### Calculated longitudinal speed of sound, volume per atom, Debye temperature and Young's modulus of crystals that contain tellurium

Calculations with PBEsol in the unnamed plane-wave code were made for 15 crystals that contain tellurium, and the longitudinal speed of sound, volume per atom, Debye temperature and Young's modulus obtained from them are listed below.

```
crystal	longitudinal speed of sound (km/s)	volume per atom (Å³)	elastic Debye temperature (K)	Young's modulus (GPa)
LiTaTeO6 (Imma)	6.7	14.9	541.43	201.7
Ga2Cu2TeS3 (C2)	4.9	20.2	317.21	88.8
Mg6Te5Se (C2/m)	4.5	24.8	301.42	84.0
Sn2TeS3 (R-3m)	3.6	25.5	223.30	50.2
GeTe (rock salt)	4.3	25.8	298.16	109.8
In2TeSe (P4/mmm)	3.5	27.0	208.95	62.1
MgZn5Te5S (P3m1)	3.8	27.2	217.51	52.8
KNaGa2Te4 (I422)	2.8	29.3	171.57	32.5
GaIn3Te2S4 (Cm)	2.8	29.6	175.64	30.0
Sn5Te4Se (I4/mmm)	3.6	30.2	222.69	71.7
CdAg2SnTe3S (Cc)	3.3	30.2	163.50	37.2
Sn5PbTe6 (C2/m)	3.5	31.4	217.64	73.8
MgZnHgTe3 (P3m1)	3.2	31.9	168.54	40.0
Hg4Te3S (P-43m)	2.8	32.1	127.95	31.9
Cs2BiSbTe4 (C2/m)	2.8	38.9	156.42	38.4
```

- The values of the volume per atom spanned the range between LiTaTeO6, with 14.9 Å³, and Cs2BiSbTe4, with 38.9 Å³.
- In most cases, a crystal with a larger volume per atom than another had a lower Debye temperature.
- An exception was found in Sn5PbTe6 and KNaGa2Te4. Although the volume per atom was larger for Sn5PbTe6 (31.4 Å³) than for KNaGa2Te4 (29.3 Å³), the Debye temperature of Sn5PbTe6 was higher: 217.64 K against 171.57 K.